**Single layers: calculated energy above the bulk and band gap**

In what follows, 10 single layers are compared by their energy above the bulk and band gap, all calculated with PBE+D3(BJ) in GPAW.

| crystal | energy above the bulk (J/m²) | band gap (eV) |
|---|---|---|
| NbW2SeS5 | 0.60 | 0.0 |
| ZrMoSe4 | 0.57 | 0.0 |
| Hf2TeSe2S | 0.40 | 0.0 |
| ReTeS | 0.68 | 0.0 |
| ZrTiAs2Br2 | 0.46 | 0.0 |
| GaTlSeS | 0.32 | 0.4 |
| Bi3SbTe5Se | 0.44 | 0.9 |
| ZnSn7O8 | 0.50 | 2.7 |
| YBiI6 | 0.20 | 3.1 |
| HfCdCl6 | 0.17 | 3.7 |

Crystals with a larger band gap mostly have a lower energy above the bulk. One exception is ZnSn7O8: its band gap is larger than that of Hf2TeSe2S (2.7 eV against 0.0 eV), yet its energy above the bulk, 0.50 J/m², is higher than that of Hf2TeSe2S, 0.40 J/m². At the top of the range in energy above the bulk stands ReTeS with 0.68 J/m², while HfCdCl6, with 0.17 J/m², sits at the bottom.